Using VASP with PBE+D3(BJ), I calculated the band gap, energy above the bulk, density of states near the Fermi level and layer spacing of 9 sheets that contain antimony, and these are the values.

| crystal | form | band gap (eV) | energy above the bulk (J/m²) | DOS within 0.2 eV of the Fermi level (states/eV per atom) | layer spacing (Å) |
|---|---|---|---|---|---|
| AlSb | 2 layers | 0.000 | 0.71 | 0.46 | 9.2375 |
| Al2SbAs | 2 layers | 0.000 | 0.45 | 0.09 | 5.6829 |
| TaSbSe4 | 3 layers | 0.000 | 0.46 | 0.31 | 6.1955 |
| Ga2SbAs | 3 layers | 0.000 | 0.76 | 0.27 | 4.8582 |
| VSbN2Cl2 | 2 layers | 0.000 | 0.30 | 0.40 | 9.1969 |
| HfSbCl | 2 layers | 0.000 | 0.43 | 0.55 | 7.5796 |
| TiSbTe2Se2 | 2 layers | 0.000 | 0.48 | 0.35 | 6.1476 |
| VMn2SbTe5 | 2 layers | 0.000 | 0.66 | 0.64 | 16.2582 |
| AuSbS2 | 3 layers | 0.000 | 0.67 | 0.22 | 3.6458 |

Of all entries, VMn2SbTe5 shows the largest layer spacing, at 16.2582 Å, while the smallest layer spacing belongs to AuSbS2, at 3.6458 Å. The layer spacing and the density of states near the Fermi level tend to go together: a larger layer spacing mostly comes with a higher density of states near the Fermi level. An exception to this tendency: AlSb has a layer spacing of 9.2375 Å, above the 7.5796 Å of HfSbCl, but its density of states near the Fermi level (0.46 states/eV per atom) is lower than that of HfSbCl (0.55 states/eV per atom).